Below we give the volume per atom and transverse speed of sound for 7 crystals that contain aluminium, as calculated with PET-OMAD-S in UPET.

| crystal | volume per atom (Å³) | transverse speed of sound (km/s) |
|---|---|---|
| TiAl3C3 (P6_3/mmc) | 10.9 | 5.882 |
| YScAlN3 (Cm) | 11.2 | 4.800 |
| TiNbAlC (P3m1) | 13.9 | 4.448 |
| Al2InPt (P-3m1) | 20.1 | 1.923 |
| Al2AsP (R3m) | 21.6 | 3.544 |
| AlSb3As3P (Pm) | 23.0 | 2.073 |
| Al2Ga2Sb3P (Amm2) | 26.5 | 2.490 |

Of all entries, TiAl3C3 shows the highest transverse speed of sound, at 5.882 km/s, while Al2InPt shows the lowest transverse speed of sound, at 1.923 km/s. The transverse speed of sound and the volume per atom run in opposite directions: where the transverse speed of sound is higher, the volume per atom is usually smaller. One exception is Al2Ga2Sb3P: its transverse speed of sound is higher than that of Al2InPt (2.490 km/s against 1.923 km/s), yet its volume per atom is larger (26.5 Å³ against 20.1 Å³).